The data cover 6 crystals of three elements. For each one the table gives the volume per atom, maximum atomic spin moment and density. We calculated them with r2SCAN, using the unnamed code.

| crystal | structure | volume per atom (Å³) | max. spin moment of an atom (μB) | density (g/cm³) |
|---|---|---|---|---|
| Fe2Co3Ge | P-3m1 | 11.6 | 3.17 | 8.64 |
| NbNiO4 | P2/c | 10.3 | 0.89 | 5.81 |
| Cr2FeS4 | spinel | 17.6 | 3.26 | 3.88 |
| CoPtBr6 | R-3 | 25.2 | 2.53 | 6.03 |
| Li2MnN2 | P-3m1 | 8.3 | 2.68 | 3.89 |
| Al2NiPt5 | I4/mmm | 14.2 | 0.83 | 15.89 |

Knowing the volume per atom of a crystal here does not help predict its density. Density equals mean atomic mass over volume per atom. If the mass is in u and the volume in Å³, the factor 1.6605 gives g/cm³. CoPtBr6 has the largest volume per atom in the table, 25.2 Å³. Li2MnN2 has the smallest volume per atom, 8.3 Å³.